# Crystals that contain oxygen and their net spin moments per atom

I ran 9 crystals that contain oxygen through the unnamed plane-wave code at the HSE06 level. The table gives their net spin moments per atom. I didn't relax the structures with the method used here. They had been relaxed with PBE beforehand. I didn't calculate the mean atomic mass. It's taken from the formula of each crystal.

```
crystal     structure  net moment per atom (μB)  mean atomic mass (u)
CoSO4            Cmcm                     0.500                 25.83
Mg2CoGeO4         R3m                     0.375                 30.52
TiRuO4         P2_1/c                     0.333                 35.49
RbKNiO2          Cmcm                     0.400                 43.05
TiTaMn2O6          R3                     0.100                 43.47
TiTaO4           Cmmm                     0.166                 48.80
Ba2TiRuO6      P4/mmm                     0.200                 51.96
Cr2FeAuO4        C2/m                     1.126                 52.60
Ba3LaRu2O9   P6_3/mmc                     0.333                 59.80
```

The net spin moment per atom ranges from 0.100 μB for TiTaMn2O6 to 1.126 μB for Cr2FeAuO4. I looked for a relation between net spin moment per atom and mean atomic mass. In this table there isn't a clear one. The mean net spin moment per atom is 0.200 μB for the 4 crystals that contain titanium. For all others it is 0.547 μB.